To get a feel for how such data can be read, we start from a table of 7 point defects in crystals that contain platinum. Their maximum atomic spin moment, change in volume per atom, density of states near the Fermi level and substitution energy were calculated with r2SCAN in the unnamed plane-wave code.

| crystal | crystal structure | defect | max. spin moment of an atom (μB) | change in volume (%) | DOS within 0.4 eV of the Fermi level (states/eV per atom) | substitution energy (eV) |
|---|---|---|---|---|---|---|
| Ni3Pt | Cu3Au type | Mn-doped, cell of 32 atoms | 3.79 | 0.8 | 1.08 | -0.9 |
| Pt2WMo | Pmm2 | Mn-doped, cell of 32 atoms | 3.81 | -0.2 | 0.57 | -0.2 |
| Al2Pt | antifluorite | Fe-doped, cell of 48 atoms | 2.09 | -0.3 | 0.39 | 3.2 |
| HgPt5P | P4/mmm | Fe-doped, cell of 28 atoms | 3.37 | -0.4 | 0.41 | 0.3 |
| AlCu3Pt4 | I4/mmm | Co-doped, cell of 32 atoms | 2.00 | -0.5 | 0.40 | 0.9 |
| MnPt8 | I4/mmm | Ni-doped, cell of 27 atoms | 4.11 | -0.9 | 1.00 | 0.0 |
| Ti2PdPt9 | P4/mmm | Co-doped, cell of 24 atoms | 2.01 | -0.9 | 0.67 | 0.4 |

Of all the crystals listed, Ni-doped MnPt8 has the largest maximum atomic spin moment (4.11 μB) and Co-doped AlCu3Pt4 the smallest (2.00 μB). There is a clear inverse trend between the maximum atomic spin moment and the substitution energy. On the whole, the crystals with a larger maximum atomic spin moment show a lower substitution energy. An exception can be found in Ni-doped MnPt8 and Mn-doped Ni3Pt. With 4.11 μB, Ni-doped MnPt8 has a larger maximum atomic spin moment than Mn-doped Ni3Pt with 3.79 μB, yet its substitution energy (0.0 eV) is higher than the substitution energy of Mn-doped Ni3Pt (-0.9 eV). All defects here are neutral, and their energies refer to atoms exchanged with the pure elements.